Collected below are 6 films with (001) faces that contain palladium and their surface energy and net spin moment per atom, each value the result of a PBEsol calculation in Quantum ESPRESSO 7.5.

```
crystal	crystal structure	film	surface energy (J/m²)	net moment per atom (μB)
NiPd3(001)	C2/c	4.4 Å	1.733	0.49
Co2Pd(001)	Immm	4.0 Å	2.835	1.45
Fe2CoPd(001)	Cmcm	6.1 Å	2.170	2.06
Ni2Pd(001)	C2/c	4.2 Å	1.940	0.62
NiPd(001)	C2/m	17.3 Å	2.106	0.54
CoPd(001)	C2/m	17.5 Å	2.138	1.14
```

As a rule, net spin moment per atom and surface energy rise together in this table. Fe2CoPd(001) and Co2Pd(001) go against this tendency. Fe2CoPd(001) has the larger net spin moment per atom (2.06 μB against 1.45 μB), yet its surface energy is lower than that of Co2Pd(001): 2.170 J/m² compared with 2.835 J/m². On average, the surface energy comes to 1.926 J/m² for the 3 crystals that contain nickel, and to 2.381 J/m² for the rest.